Computed values for point defects in crystals that contain silicon: maximum atomic spin moment and change in volume per atom

Calculations with r2SCAN in the unnamed plane-wave code gave the maximum atomic spin moment and change in volume per atom of 12 point defects in crystals that contain silicon. The table below shows the results.

```
crystal,crystal structure,defect,max. spin moment of an atom (μB),change in volume (%)
SiO2,P3_221,16.7% Au,0.269,3.245
Si2GeN4,Pm,12.5% Bi,0.179,2.261
SnSiO4,C222_1,"Sb-doped, cell of 24 atoms",0.203,1.671
SiB3,Imma,"Zn-doped, cell of 64 atoms",0.167,1.585
Si2N2O,Cmc2_1,"V-doped, cell of 40 atoms",0.792,1.475
Mg2SiO4,P-3m1,"Ga-doped, cell of 42 atoms",0.207,1.158
CaFe2Si4O12,C2,"F-doped, cell of 38 atoms",3.876,1.057
Ni2SiO4,spinel,"P-doped, cell of 56 atoms",1.677,0.273
SiC,P3m1,"Co-doped, cell of 40 atoms",1.048,0.264
ZrSiO4,I4_1/amd,"B-doped, cell of 48 atoms",0.181,-1.204
SiSn6O8,F-43m,16.7% Bi,0.142,-1.967
Y2Si2O7,C2/m,"Ti-doped, cell of 44 atoms",0.734,-2.373
```

The maximum atomic spin moment does not follow the change in volume per atom in any clear way here.